Calculated elastic constant C13, density, elastic constant C44 and elastic constant C11 for crystals of space group R-3m

Calculations with PET-MAD-S 1.6+D3(BJ) in UPET 0.3.1 gave the elastic constant C13, density, elastic constant C44 and elastic constant C11 of 19 crystals of space group R-3m shown in the table.

| crystal | C13 (GPa) | density (g/cm³) | C44 (GPa) | C11 (GPa) |
|---|---|---|---|---|
| Sc2Al2InN5 | 94 | 5.354 | 149.54 | 450.4 |
| NaYF4 | 28 | 3.822 | 32.73 | 146.8 |
| BP | 40 | 3.009 | 135.88 | 402.4 |
| B6Sb | 51 | 4.365 | 132.55 | 412.5 |
| ScInS2 | 32 | 4.143 | 23.80 | 97.0 |
| Sb2Se3 | 25 | 5.896 | 23.95 | 77.4 |
| KYS2 | 27 | 3.138 | 32.19 | 101.0 |
| ScInN2 | 101 | 6.624 | 95.52 | 396.4 |
| KSbS2 | 27 | 3.623 | 30.22 | 80.3 |
| MgCl2 | 7 | 2.380 | 6.13 | 78.4 |
| YSc3Al4N8 | 78 | 4.580 | 154.03 | 445.9 |
| KLuS2 | 29 | 4.803 | 34.07 | 106.6 |
| CaPbF4 | 60 | 5.848 | 34.38 | 114.3 |
| ScAl2InN4 | 93 | 5.624 | 145.99 | 462.3 |
| Sb2Te3 | 19 | 6.326 | 21.26 | 60.9 |
| Hf3Si3N8 | 140 | 8.197 | 79.49 | 371.3 |
| KCoO2 | 67 | 4.955 | 71.70 | 298.9 |
| AgBiF4 | 49 | 7.086 | 19.38 | 132.0 |
| V3Al3N8 | 143 | 4.297 | 121.87 | 401.4 |

- Of all entries, V3Al3N8 has the highest elastic constant C13, at 143 GPa, and MgCl2 the lowest, at 7 GPa.
- Elastic constant C11 and elastic constant C13 tend to rise together across the table.
- One exception: elastic constant C11 is 402.4 GPa for BP and 298.9 GPa for KCoO2, while elastic constant C13 is 40 GPa for BP and 67 GPa for KCoO2, so the elastic constant C13 of BP is lower despite its higher elastic constant C11.